### Table of volume per atom and minimum optical phonon frequency for crystals that contain germanium

The volume per atom and minimum optical phonon frequency listed here for 12 crystals that contain germanium are calculated values (GFN1-xTB, tblite).

```
crystal      structure  volume per atom (Å³)  min. optical phonon at Γ (cm⁻¹)
SiGe3             Cmcm                  23.7                             47.1
SiGe9             Imm2                  24.1                             55.5
Si4GeSn3            P2                  24.8                             29.4
Si7Ge4Sn3           Cm                  24.5                             37.0
NbSi4Ge2C3        P3m1                  14.5                            -34.7
Si2GeSn           Pmm2                  24.7                             57.2
Si7GeSn2          Imm2                  24.0                             31.5
Ge3C            P6_3mc                  18.6                             44.8
Ge5Sn3            P3m1                  27.3                             20.2
NbSi4Ge6Sn        C222                  23.3                            -64.3
Ge3Sn             Cmcm                  26.2                             38.1
Co2Ni2Si3Ge         Pm                  12.9                            103.2
```

- Here the minimum optical phonon frequency gives no clear indication of the volume per atom.
- Mean volume per atom: 25.0 Å³ for the 7 crystals that contain tin, 18.8 Å³ for the remaining ones.
- No crystal in the table exceeds Ge5Sn3 in volume per atom (27.3 Å³), and none falls below Co2Ni2Si3Ge (12.9 Å³).

Where a frequency in the table is negative, it is imaginary, and the structure is not stable in this arrangement.